Results for crystals of space group P-4m2: elastic constant C33, minimum optical phonon frequency, longitudinal speed of sound and Young's modulus

For 11 crystals of space group P-4m2, the table lists elastic constant C33, minimum optical phonon frequency, longitudinal speed of sound and Young's modulus. These are calculated values, obtained with PET-MAD-S 1.6+D3(BJ) in UPET 0.3.1.

```
crystal     C33 (GPa)  min. optical phonon at Γ (cm⁻¹)  longitudinal speed of sound (km/s)  Young's modulus (GPa)
B2PN            505.1                            278.8                              12.586                  480.2
GaBN2           515.9                            345.7                               9.752                  442.5
Al2SbAs          90.6                             81.8                               5.080                   84.5
GaIn5P6          98.7                             48.5                               4.901                   85.8
MgHgS2           64.7                             53.1                               3.999                   43.9
InAlSb2          66.8                             45.9                               3.918                   58.0
ZnHgS2           87.8                             31.2                               3.896                   53.7
Cd2SeS           65.9                             44.5                               3.801                   39.6
LiIn3P2Te2       56.3                             40.6                               3.729                   50.1
GaIn5Sb6         65.0                             33.9                               3.644                   58.4
Hg2SeS           59.9                             22.8                               2.987                   34.3
```

If you compare two crystals, the one with the higher elastic constant C33 usually has the higher Young's modulus as well. The trend breaks down for ZnHgS2 and GaIn5Sb6. Although ZnHgS2 has the higher elastic constant C33 of the two (87.8 GPa and 65.0 GPa), its Young's modulus is lower than that of GaIn5Sb6 (53.7 GPa and 58.4 GPa). The Young's modulus ranges from 34.3 GPa for Hg2SeS up to 480.2 GPa for B2PN.